In the table below are the surface energy and mean nearest-neighbour distance of 13 films that contain oxygen. These values were not taken from elsewhere but calculated by us with SevenNet-0 in SevenNet.

```
crystal           crystal structure    film  surface energy (J/m²)  mean nearest-neighbour distance (Å)
Nb2CO(11-20)                  P-6m2   4.5 Å                    1.6                                2.151
Al4GeO8(001)                   C2/m   7.6 Å                    1.2                                1.798
Sc2TiSiO7(010)                   Cm   8.7 Å                    1.2                                1.787
LuTaO4(010)                      Pc  15.3 Å                    1.0                                1.970
Sr2ScBiO6(11-20)                R-3   8.7 Å                    0.9                                2.140
Li2TaNbO6(11-20)                R-3  10.3 Å                    0.9                                1.909
TiO2(010)                      Pbca   9.2 Å                    0.7                                1.864
CaSc2CO2(100)                I4/mmm   3.9 Å                    0.7                                2.119
TiNbO4(100)                    Cmmm   6.6 Å                    0.7                                1.920
Mg2V2O7(110)                   C2/m   5.0 Å                    0.5                                1.796
Sr4Sb2O(100)                 I4/mmm  12.5 Å                    0.5                                2.848
GaInO3(100)                    C2/m   6.5 Å                    0.4                                1.934
Ba2CuP2O8(001)                 C2/m  13.2 Å                    0.3                                1.754
```

Within this set, the mean nearest-neighbour distance does not follow the surface energy in any recognisable way. Among these crystals, Sr4Sb2O(100) has the largest mean nearest-neighbour distance, at 2.848 Å, while Ba2CuP2O8(001) has the smallest, at 1.754 Å.